Change in volume per atom and distance to the site's neighbours of point defects in crystals that contain magnesium

This brief covers 17 point defects in crystals that contain magnesium. Their change in volume per atom and distance to the site's neighbours were calculated with PBE, run in VASP.

```
crystal    crystal structure                                              defect  change in volume (%)  mean distance to neighbours (Å)
MgSnP2                  P3m1                           O-doped, cell of 36 atoms                −2.562                           2.3589
Mg2Pb           antifluorite                                            12.5% Al                −1.581                           2.8666
Mg2CdO3                I-4m2                                              25% Cu                −1.073                           2.0076
Mg4ZrN4                P-43m                          Li-doped, cell of 36 atoms                −1.010                           2.1468
Mg4SiGe                 R-3m  6.25% Li, +1.6% biaxial strain in the (0001) plane                −0.624                           2.7940
Mg5Zn2O7                C2/m                                              10% Cu                 0.348                           2.1660
MgZn4O5                  R3m                          Mn-doped, cell of 30 atoms                 0.533                           2.0407
MgZn3S4                 Pmm2      12.5% P, +3% biaxial strain in the (001) plane                 0.535                           2.4343
Mg6Te5Se                P3m1                                              20% Bi                 1.141                           2.9659
Mg2C2S3O3                 C2                           N-doped, cell of 30 atoms                 1.205                           1.2834
Mg2PBr                    Cm     25% Se, −3% biaxial strain in the (11-20) plane                 1.688                           2.6097
MgZn3CdO5                R3m                                                5% P                 2.438                           2.3298
Mg7V                   Fm-3m                                            14.3% Na                 3.130                           3.1568
MgGa4CdO8              F-43m                                            12.5% Sn                 3.946                           2.1377
NaMgBO3                 C2/c                                            16.7% Ge                 5.241                           1.7707
Mg2As2O7                C2/m                                             7.14% P                 5.741                           2.2233
MgZnAl4O8              F-43m                          Pb-doped, cell of 28 atoms                 6.833                           2.2750
```

The distance to the site's neighbours of Mg7V with 14.3% Na is the largest in the table, at 3.1568 Å, and that of N-doped Mg2C2S3O3 the smallest, at 1.2834 Å. In this table the change in volume per atom and the distance to the site's neighbours show no clear relation. The mean distance to the site's neighbours is 2.0260 Å over the 9 crystals that contain oxygen and 2.6666 Å over the remainder.